Outward shift of the neighbours, maximum shift of a host atom and defect formation energy of point defects in crystals that contain antimony

For 11 point defects in crystals that contain antimony I computed outward shift of the neighbours, maximum shift of a host atom and defect formation energy at the PBE+D3(BJ) level in VASP. The table gives the values.

```
crystal,crystal structure,defect,mean outward shift of neighbours (Å),max. shift of a host atom (Å),defect formation energy (eV)
InSbTe2Se,R3m,"Sb vacancy (site 1 of 2), cell of 29 atoms",-0.04,0.409,2.0
Sb2As2Te3Se3,Cm,"As-on-Sb antisite (site 1 of 2), cell of 30 atoms",-0.09,0.119,0.3
Bi2Sb2Te5Se,R3m,"Bi-on-Sb antisite (next to 6 Te), cell of 30 atoms",0.05,0.071,-0.3
Sb2Te3,R-3m,"Sb-on-Te antisite (6-fold site), +2% biaxial strain in the (0001) plane, cell of 35 atoms",-0.07,0.072,1.1
BiSb5Te5S4,Cm,"Sb vacancy (site 4 of 5), cell of 29 atoms",0.03,0.655,1.6
Bi2Sb2Te5S,C2/m,"S-on-Sb antisite, cell of 30 atoms",0.13,0.478,1.2
BiSb3Se6,R3m,"Bi-on-Se antisite (site 6 of 6), cell of 30 atoms",0.07,0.131,1.9
Sb2Te2O,C2/m,"O vacancy, cell of 29 atoms",0.05,0.166,3.2
Bi2SbTe3,P3m1,"Sb-on-Bi antisite (site 4 of 4), cell of 36 atoms",-0.06,0.059,0.1
BiSbTe3,R-3m,"Bi-on-Sb antisite, cell of 30 atoms",0.05,0.076,-0.3
AlGaSbAs,R3m,"Al-on-Ga antisite, cell of 28 atoms",-0.01,0.019,-0.1
```

Crystals with a higher defect formation energy mostly have a larger maximum shift of a host atom as well. An exception is the O vacancy in Sb2Te2O: its defect formation energy (3.2 eV) is higher than that of the Sb vacancy in BiSb5Te5S4 (1.6 eV), yet its maximum shift of a host atom (0.166 Å) is smaller than that of the Sb vacancy in BiSb5Te5S4 (0.655 Å). Another exception concerns the Sb-on-Bi antisite in Bi2SbTe3 and the Bi-on-Sb antisite in BiSbTe3: the Sb-on-Bi antisite in Bi2SbTe3 has the higher defect formation energy (0.1 eV against -0.3 eV), yet its maximum shift of a host atom is smaller than that of the Bi-on-Sb antisite in BiSbTe3 (0.059 Å against 0.076 Å). Here every defect is neutral, and the energies count atoms as exchanged with the pure elements.